We calculated the mean nearest-neighbour distance, band gap and ionisation energy of 8 films that contain barium. The method was PBEsol. The calculations ran in the unnamed plane-wave code.

<table>
<tr><th>crystal</th><th>crystal structure</th><th>film</th><th>mean nearest-neighbour distance (Å)</th><th>band gap (eV)</th><th>ionisation energy (eV)</th></tr>
<tr><td>K5Ba2Sb3(100)</td><td>I4/mmm</td><td>11.6 Å</td><td>3.47</td><td>0.31</td><td>2.55</td></tr>
<tr><td>Ba2MgAs2(100)</td><td>Cmc2_1</td><td>4.5 Å</td><td>2.78</td><td>1.05</td><td>2.55</td></tr>
<tr><td>BaSrF4(110)</td><td>–</td><td>8 Å, Ba at the surface</td><td>2.48</td><td>5.52</td><td>6.23</td></tr>
<tr><td>Ba2ZnAsN(010)</td><td>P2_1/m</td><td>4.1 Å</td><td>2.17</td><td>0.88</td><td>2.36</td></tr>
<tr><td>Ba2Sn3O8(110)</td><td>C2/m</td><td>11.4 Å</td><td>2.12</td><td>2.01</td><td>4.99</td></tr>
<tr><td>Ba3IrO6(010)</td><td>C2/m</td><td>6.0 Å</td><td>2.11</td><td>0.20</td><td>3.27</td></tr>
<tr><td>Ba2Cu2O3(100)</td><td>C2/m</td><td>19.4 Å</td><td>1.97</td><td>1.72</td><td>3.45</td></tr>
<tr><td>BaCaCu2O3(100)</td><td>–</td><td>13 Å, Ca at the surface</td><td>1.95</td><td>1.47</td><td>4.00</td></tr>
</table>

No crystal in the table has an ionisation energy above that of BaSrF4(110), which is 6.23 eV. No crystal has one below that of Ba2ZnAsN(010), which is 2.36 eV. As a rule, a larger band gap goes with a higher ionisation energy in this table. An exception is Ba2ZnAsN(010). Its band gap of 0.88 eV is larger than the 0.20 eV of Ba3IrO6(010). Its ionisation energy of 2.36 eV is lower than the 3.27 eV of Ba3IrO6(010).